The following table holds density and lattice parameter a of 12 crystals of space group P-43m that contain selenium, as computed with PET-OMat-S+D3(BJ) in UPET. The mean atomic mass is not a calculated result. It follows directly from the formula.

\begin{tabular}{lrrr}
\hline
crystal & density (g/cm³) & a (Å) & mean atomic mass (u) \\
\hline
Pb4Te3Se & 5.87 & 7.15 & 161.32 \\
Hg4Te3Se & 7.77 & 6.46 & 158.02 \\
Hg4TeSe3 & 7.83 & 6.28 & 145.86 \\
Cd4TeSe3 & 5.60 & 6.23 & 101.77 \\
Y4Sb2Se3 & 4.39 & 6.81 & 92.90 \\
TaCu3Se4 & 6.63 & 5.56 & 85.93 \\
BeCd3Se4 & 5.47 & 5.86 & 82.77 \\
Zn4TeSe3 & 5.41 & 5.77 & 78.25 \\
Mg3PbSe4 & 4.27 & 6.14 & 74.50 \\
Mg3HgSe4 & 4.58 & 5.98 & 73.67 \\
Mg3CdSe4 & 3.92 & 5.97 & 62.65 \\
Be3CdSe4 & 4.86 & 5.38 & 56.92 \\
\hline
\end{tabular}

The table shows the mean atomic mass mostly following the lattice parameter a: larger lattice parameter a, higher mean atomic mass. Not every pair follows the pattern. For Mg3HgSe4 and TaCu3Se4, the lattice parameters a are 5.98 Å and 5.56 Å, so Mg3HgSe4 has the larger lattice parameter a, yet the mean atomic masses are 73.67 u and 85.93 u, and the mean atomic mass of Mg3HgSe4 is the lower one.